# A table of effective hole mass and band gap for crystals of space group R3m that contain oxygen

Below are calculated values of the effective hole mass and band gap for 10 crystals of space group R3m that contain oxygen, obtained with LDA in CP2K. We took structures that had already been relaxed with PBE. These calculations do not establish that all the crystals can be made, and some of them exist only on paper.

```
crystal     hole mass (mₑ)  band gap (eV)
Ga6BiPO14              3.9          0.793
ScInCdO4               2.1          1.065
ScZnInO4               1.9          1.583
FeAsO3                 1.5          0.973
Ca2Zn2CdO5             0.9          0.859
Zn3Ga2O6               0.8          0.760
Zn3GaInO6              0.8          0.813
MgZn4O5                0.5          0.798
MgZn3CdO5              0.5          0.391
MgZn7O8                0.5          0.670
```

The effective hole mass tends to follow the band gap, being larger for most crystals whose band gap is larger. FeAsO3 and Ga6BiPO14 run against this tendency. Although the band gap of FeAsO3 is larger, 0.973 eV as against 0.793 eV, its effective hole mass (1.5 mₑ) is smaller than that of Ga6BiPO14 (3.9 mₑ). The same holds for MgZn4O5 relative to Zn3Ga2O6, where the band gap is larger for MgZn4O5 (0.798 eV versus 0.760 eV) while the effective hole mass is smaller for MgZn4O5, at 0.5 mₑ against 0.8 mₑ. Taken as a group, the 7 crystals that contain zinc average 0.8 mₑ in effective hole mass, against 2.5 mₑ for all other entries. Although the band gap is almost identical for Ga6BiPO14 (0.793 eV) and MgZn4O5 (0.798 eV), the effective hole mass is 3.9 mₑ for the former and 0.5 mₑ for the latter.